## Table of electron affinity, surface energy, minimum direct gap and mean nearest-neighbour distance, films that contain bromine

For 19 films that contain bromine, the electron affinity, surface energy, minimum direct gap and mean nearest-neighbour distance were calculated in the unnamed code with PBEsol. The results are tabulated here.

| crystal | crystal structure | film | electron affinity (eV) | surface energy (J/m²) | minimum direct gap (eV) | mean nearest-neighbour distance (Å) |
|---|---|---|---|---|---|---|
| RbPb2AsBr2(11-20) | P-6m2 | 6.4 Å | 3.9 | 0.32 | 0.57 | 3.019 |
| Ca2BrCl3(11-20) | P-6m2 | 7.1 Å | 2.1 | 0.13 | 4.25 | 2.636 |
| LiBr(001) | rock salt | 10.8 Å | 1.7 | 0.14 | 4.97 | 2.618 |
| Rb2SiI5Br(100) | I4mm | 15.8 Å | 5.3 | 0.08 | 0.32 | 2.833 |
| CdSbS2Br(010) | C2/m | 3.9 Å | 3.9 | 0.20 | 2.43 | 2.514 |
| CdBiBrO2(010) | P2_1/m | 8.4 Å | 3.5 | 0.45 | 2.87 | 2.240 |
| Cs3Rb3IBr2Cl3(010) | Cmm2 | 8.7 Å | 1.3 | 0.17 | 3.96 | 3.464 |
| GaAgBrN(11-20) | R3m | 6.7 Å | 4.9 | 0.49 | 0.98 | 2.115 |
| Na3I2Br(11-20) | P-6m2 | 6.5 Å | 2.4 | 0.21 | 3.54 | 2.953 |
| RbBrO3(11-20) | R3m | 6.1 Å | 2.2 | 0.17 | 4.42 | 1.908 |
| Zn6As3BrCl2(10-10) | P31m | 18.5 Å | 4.5 | 0.11 | 0.23 | 2.364 |
| Cs3RbI2Br2(10-10) | R-3m | 4.5 Å | 2.5 | 0.17 | 0.73 | 3.383 |
| AgBr(11-20) | wurtzite | 8.7 Å | 4.4 | 0.09 | 1.63 | 2.587 |
| AlAuAsBr(010) | Cc | 22.8 Å | 3.6 | 0.32 | 1.58 | 2.436 |
| Na3LiAgBr2Cl3(100) | Imm2 | 7.9 Å | 3.1 | 0.30 | 2.59 | 2.595 |
| Cs2PtBr6(110) | Fm-3m | 11.3 Å | 5.0 | 0.11 | 1.33 | 2.737 |
| LiCuBrCl(11-20) | P3m1 | 9.7 Å | 3.1 | 0.10 | 2.11 | 2.304 |
| KBrO3(11-20) | R3m | 14.8 Å | 2.6 | 0.16 | 3.88 | 1.893 |
| Mg2BrCl3(11-20) | P-6m2 | 4.3 Å | 3.4 | 0.07 | 3.66 | 2.434 |

Where the electron affinity is larger, the minimum direct gap is usually smaller. CdSbS2Br(010) runs against this: its electron affinity is larger than that of Cs3RbI2Br2(10-10) (3.9 eV against 2.5 eV), yet its minimum direct gap is larger (2.43 eV against 0.73 eV). Of all entries, Rb2SiI5Br(100) shows the largest electron affinity (5.3 eV) and Cs3Rb3IBr2Cl3(010) the smallest electron affinity (1.3 eV).